Calculations with SevenNet-l3i5 in SevenNet 0.13.0 gave the formation energy and lattice parameter a of the 6 crystals of space group P4/nmm that contain tellurium listed here. The mean atomic mass came from the formula alone and needed no calculation.

```
crystal  formation energy (eV/atom)  a (Å)  mean atomic mass (u)
HfGeTe                        −0.67  3.900                 126.2
Mg2TeSe                       −0.99  4.050                  63.8
AgBiTeO                       −0.59  4.114                 115.1
InBiTeO                       −0.54  4.157                 116.8
LuTe2                         −1.03  4.415                 143.4
Pb2TeSe                       −0.48  4.537                 155.2
```

The largest lattice parameter a was calculated for Pb2TeSe, at 4.537 Å, and the smallest lattice parameter a for HfGeTe, at 3.900 Å. The crystals with the higher mean atomic mass generally also had the larger lattice parameter a. Not every crystal followed this tendency. HfGeTe, with a mean atomic mass of 126.2 u, had a higher mean atomic mass than AgBiTeO (115.1 u), yet its lattice parameter a of 3.900 Å was smaller than the 4.114 Å of AgBiTeO.